The following table summarises the surface energy, ionisation energy, electron affinity and minimum direct gap obtained so far for 8 films that contain bismuth. Every value comes from a calculation with PBEsol, run in GPAW with local orbitals.

```
crystal,crystal structure,film,surface energy (J/m²),ionisation energy (eV),electron affinity (eV),minimum direct gap (eV)
Na3Bi(0001),P6_3/mmc,9.6 Å,0.284,2.854,2.7,0.153
CuBiS2(010),Pnma,5.8 Å,0.605,4.812,4.1,0.853
Bi2Sb2Te5Se(010),Cm,4.3 Å,0.383,4.654,3.5,1.197
GaInBiAs(11-20),R3m,4.4 Å,0.409,4.606,3.5,1.457
BiSbTe4(010),C2/m,4.6 Å,0.381,3.804,3.4,0.467
Ge2BiSbTe5(010),Cm,6.0 Å,0.199,4.402,3.8,0.653
AlInBiP(11-20),R3m,4.3 Å,0.453,4.909,3.4,1.706
AlGaInBiSb4(100),I-4,6.4 Å,0.314,4.652,4.0,0.675
```

Among these crystals, AlInBiP(11-20) has the largest minimum direct gap, at 1.706 eV, while Na3Bi(0001) has the smallest, at 0.153 eV. In most cases, the crystals whose minimum direct gap is larger are also those whose ionisation energy is higher. The comparison between GaInBiAs(11-20) and CuBiS2(010) runs the other way. Although the minimum direct gap of GaInBiAs(11-20) is larger, at 1.457 eV against 0.853 eV, its ionisation energy is lower, at 4.606 eV against 4.812 eV.